# Calculated density and elastic constant C44 for crystals that contain tungsten

The table lists 10 crystals that contain tungsten. For each, it gives the density and elastic constant C44. All values were calculated with PET-OMAD-S in UPET.

| crystal | structure | density (g/cm³) | C44 (GPa) |
|---|---|---|---|
| WSiC2 | P-4m2 | 8.47 | 1 |
| CrWO6 | P4/nmm | 4.91 | 22 |
| CaHf2W2S6 | P4/mmm | 7.65 | 35 |
| NbWMo2 | F-43m | 12.24 | 73 |
| Ta3Al2W3 | R32 | 14.82 | 111 |
| Ru6WMo | P-6m2 | 13.32 | 128 |
| W3Ge4 | I4/mmm | 13.35 | 157 |
| VWN2 | P-6m2 | 11.76 | 184 |
| Ti3VWC5 | R3m | 7.49 | 186 |
| ZrW2MoN4 | P3m1 | 12.22 | 273 |

Among these crystals, ZrW2MoN4 has the highest elastic constant C44. WSiC2 has the lowest one. The density and the elastic constant C44 show no clear relation in this table. NbWMo2 and ZrW2MoN4 are close in density, with 12.24 g/cm³ and 12.22 g/cm³. They differ clearly in elastic constant C44. The values are 73 GPa and 273 GPa.

Some crystals in this list exist only on paper. Whether the others can all be made is not shown by these calculations.